**Films that contain nickel: density of states near the Fermi level and maximum atomic spin moment**

The table lists the density of states near the Fermi level and maximum atomic spin moment of 10 films that contain nickel. All values were calculated with PBE in the unnamed plane-wave code.

```
crystal,crystal structure,film,DOS within 0.2 eV of the Fermi level (states/eV per atom),max. spin moment of an atom (μB)
Ni2Cu5(11-20),R-3m,3.8 Å,0.7,0.608
Nb2Ni5Mo3Si5(110),–,"10 Å, Nb at the surface",0.9,0.660
NiPt(101),P4/mmm,8.7 Å,1.6,0.853
NiAu(10-10),R-3m,4.1 Å,1.4,0.839
Fe4Ni(110),I4/m,4.5 Å,1.3,2.890
NiCu3Pt2(10-10),P-3m1,7.0 Å,0.9,0.470
FeNi(100),C2/m,8.3 Å,1.0,2.803
Ni2Cu3(10-11),R-3m,8.7 Å,0.9,0.574
NiPd(10-11),R-3m,7.0 Å,1.7,0.887
Al2CoNi(110),P4/mmm,8.2 Å,0.5,0.361
```

The largest value of the maximum atomic spin moment is 2.890 μB, for Fe4Ni(110). The smallest is 0.361 μB, for Al2CoNi(110). The maximum atomic spin moment and the density of states near the Fermi level tend to rise together. A larger maximum atomic spin moment mostly goes with a higher density of states near the Fermi level. One exception is Ni2Cu5(11-20). It has a larger maximum atomic spin moment than NiCu3Pt2(10-10) (0.608 μB against 0.470 μB), but a lower density of states near the Fermi level (0.7 states/eV per atom against 0.9 states/eV per atom).